Here we compare 9 crystals of space group P4/mmm that contain iridium in terms of their elastic constant C13 and minimum optical phonon frequency. The values were computed with PET-OMat-S, using UPET 0.3.1.

```
crystal,C13 (GPa),min. optical phonon at Γ (cm⁻¹)
IrRuSi4,149.25,110.52
TaVIr2,184.41,85.40
Co2AgIr,153.02,89.73
NiAgIr2,180.30,94.46
Al4GaIr5,186.17,55.98
Al4CuIr5,154.45,61.40
Mn2PdIr,116.04,116.56
Co2NiPt4Ir,162.52,66.22
TiAgIr2,178.56,88.32
```

On the whole, the minimum optical phonon frequency is lower in crystals whose elastic constant C13 is higher, although not in every case. One exception is NiAgIr2: its elastic constant C13 of 180.30 GPa is higher than that of Al4CuIr5 (154.45 GPa), but its minimum optical phonon frequency, 94.46 cm⁻¹, is higher than the 61.40 cm⁻¹ of Al4CuIr5.